## Mean nearest-neighbour distance, density of states near the Fermi level and Fermi velocity of crystals of three elements

The following table reports the mean nearest-neighbour distance, density of states near the Fermi level and Fermi velocity of 10 crystals of three elements. All values were computed at the SCAN+rVV10 level with VASP.

```
crystal  structure  mean nearest-neighbour distance (Å)  DOS within 0.2 eV of the Fermi level (states/eV per atom)  mean Fermi velocity (×10⁵ m/s)
YHfN2         R-3m                               2.2931                                                      0.211                           9.182
ZrHfN2        R-3m                               2.2473                                                      0.301                           8.555
CdSnSe2     P4/mmm                               2.9108                                                      0.165                           7.667
LaHfN2        R-3m                               2.3369                                                      0.256                           7.339
MgTaPt2     P4/mmm                               2.7499                                                      0.335                           7.133
HfTiN2        R-3m                               2.1791                                                      0.382                           6.678
MgNbPt2     P4/mmm                               2.7430                                                      0.338                           6.603
FeNiPt2       P2/m                               2.6015                                                      0.611                           4.746
FeNiPd2       P2/m                               2.5973                                                      0.579                           4.506
HfCuN2        P3m1                               2.0014                                                      0.857                           2.540
```

As a rule, though not without exceptions, crystals whose density of states near the Fermi level is higher have a lower Fermi velocity. One departure from the trend involves YHfN2 and CdSnSe2: YHfN2 has the higher density of states near the Fermi level of the two (0.211 states/eV per atom versus 0.165 states/eV per atom) but the higher Fermi velocity (9.182 ×10⁵ m/s versus 7.667 ×10⁵ m/s). The density of states near the Fermi level is highest for HfCuN2 (0.857 states/eV per atom) and lowest for CdSnSe2 (0.165 states/eV per atom).